Overview of the mean nearest-neighbour distance and ionisation energy of films with (100) faces that contain oxygen

Using the unnamed code with r2SCAN, I obtained the mean nearest-neighbour distance and ionisation energy of 13 films with (100) faces that contain oxygen, listed in the table below.

\begin{tabular}{lrrrr}
\hline
crystal & crystal structure & film & mean nearest-neighbour distance (Å) & ionisation energy (eV) \\
\hline
LaTaO4(100) & I-4m2 & 4.0 Å & 1.97 & 6.8 \\
MgZn4O5(100) & C2/m & 13.0 Å & 2.00 & 4.9 \\
ScPO4(100) & I-4 & 14.3 Å & 1.59 & 7.1 \\
SnSiO4(100) & P-42\_1m & 4.5 Å & 1.68 & 8.3 \\
Sc2O3(100) & C2/m & 16.9 Å & 2.04 & 6.8 \\
AlGaTeO6(100) & P-42\_1m & 4.6 Å & 1.80 & 8.4 \\
Sr2Ca2Bi2O(100) & Imm2 & 9.6 Å & 2.72 & 3.0 \\
Sr3SiO(100) & Pnma & 3.5 Å & 2.57 & 2.5 \\
ZrGeO4(100) & C2/m & 11.2 Å & 1.85 & 7.0 \\
SnO2(100) & rutile & 14.5 Å & 2.04 & 8.4 \\
LiLaTiO4(100) & P4/nmm & 7.5 Å & 2.00 & 5.3 \\
Bi2SO2(100) & Pnnm & 3.8 Å & 2.24 & 5.2 \\
Ta2O5(100) & Cmmm & 5.8 Å & 1.91 & 6.4 \\
\hline
\end{tabular}

There is a general tendency for the mean nearest-neighbour distance to be smaller when the ionisation energy is higher. This does not hold for SnO2(100) and Ta2O5(100). Although the ionisation energy of SnO2(100) is higher (8.4 eV compared with 6.4 eV), its mean nearest-neighbour distance of 2.04 Å is larger than the 1.91 Å of Ta2O5(100).